# Computed surface energy and density of states near the Fermi level of films that contain germanium

For each of 9 films that contain germanium, the surface energy and density of states near the Fermi level were calculated with LDA in SIESTA 5.4.2 and entered in the table below.

| crystal | crystal structure | film | surface energy (J/m²) | DOS within 0.2 eV of the Fermi level (states/eV per atom) |
|---|---|---|---|---|
| CrGeTe2(001) | Pnnm | 8.1 Å | 0.6 | 0.29 |
| GeSnSb2(11-20) | R3m | 4.8 Å | 0.4 | 0.33 |
| Li2ZnGe(110) | F-43m | 6.5 Å | 1.1 | 0.33 |
| AuGe2(311) | fluorite | 9.3 Å | 0.8 | 0.35 |
| NiPtSiGe(110) | Pmc2_1 | 9.1 Å | 1.6 | 0.37 |
| NiPtGe2(010) | P2_1/m | 7.2 Å | 1.8 | 0.50 |
| TiNiGe2(010) | Pmn2_1 | 11.5 Å | 1.5 | 0.54 |
| MnPdGe(10-10) | P-62m | 4.0 Å | 1.8 | 0.65 |
| CaSiGe(11-20) | R3m | 5.8 Å | 1.1 | 0.74 |

No crystal in the table exceeds CaSiGe(11-20) in density of states near the Fermi level (0.74 states/eV per atom), and none falls below CrGeTe2(001) (0.29 states/eV per atom). On the whole, the surface energy is higher where the density of states near the Fermi level is higher. CaSiGe(11-20) and NiPtGe2(010) do not fit the pattern. With 0.74 states/eV per atom, CaSiGe(11-20) has a higher density of states near the Fermi level than NiPtGe2(010) with 0.50 states/eV per atom, yet the surface energy of CaSiGe(11-20) (1.1 J/m²) is lower than that of NiPtGe2(010) (1.8 J/m²).